Results for elemental crystals: elastic constant C11, density of states near the Fermi level and elastic constant C12

The following 12 elemental crystals were calculated with vdW-DF-cx in VASP. The table gives their elastic constant C11, density of states near the Fermi level and elastic constant C12.

```
crystal  structure  C11 (GPa)  DOS within 0.2 eV of the Fermi level (states/eV per atom)  C12 (GPa)
Ir             fcc        631                                                       0.92      257.7
Pt             fcc        349                                                       1.82      250.2
Rh             fcc        463                                                       1.28      208.0
Co             fcc        319                                                       1.16      187.7
Pd             fcc        241                                                       2.21      181.5
Ni             fcc        304                                                       1.66      179.2
Ta             bcc        289                                                       1.31      170.1
Cu             fcc        195                                                       0.30      137.3
Al             fcc        119                                                       0.39       60.8
Ge         diamond        106                                                       0.03       42.7
In             fcc         42                                                       0.47       42.4
Sn         diamond         60                                                       0.07       31.4
```

As a rule, the density of states near the Fermi level rises as the elastic constant C12 rises, although individual crystals deviate. Ir is an exception to this: its elastic constant C12 is higher than that of Pd (257.7 GPa against 181.5 GPa), yet its density of states near the Fermi level is lower (0.92 states/eV per atom against 2.21 states/eV per atom).

Likewise, Rh has a higher elastic constant C12 than Ni (208.0 GPa and 179.2 GPa), while its density of states near the Fermi level of 1.28 states/eV per atom is lower than the 1.66 states/eV per atom found for Ni. A mean density of states near the Fermi level of 1.13 states/eV per atom is found for the 9 crystals that have the fcc structure. The other crystals average 0.47 states/eV per atom.